Each row is one of 8 crystals of three elements. The columns hold the shear modulus and volume per atom. We calculated them in UPET with PET-OMat-S.

| crystal | structure | shear modulus (GPa) | volume per atom (Å³) |
|---|---|---|---|
| ScNbGe2 | Pmn2_1 | 58 | 17.963 |
| KScGa8 | C2/m | 19 | 20.651 |
| VMnB4 | Pmmm | 199 | 7.723 |
| HfVO4 | Pc | 92 | 10.912 |
| MgSiAs2 | P3m1 | 16 | 24.698 |
| PtPb3P2 | P1 | 16 | 26.479 |
| LiAgSe | half-Heusler | 10 | 20.559 |
| FeSeS | P2_12_12 | 102 | 15.161 |

In most cases a higher shear modulus goes with a smaller volume per atom. Compare MgSiAs2 with LiAgSe. The shear modulus is 16 GPa for MgSiAs2 and 10 GPa for LiAgSe. By the tendency, you would expect the opposite of what we find: the volume per atom of MgSiAs2 is larger, 24.698 Å³ against 20.559 Å³. The volume per atom spans a range from 7.723 Å³ for VMnB4 to 26.479 Å³ for PtPb3P2.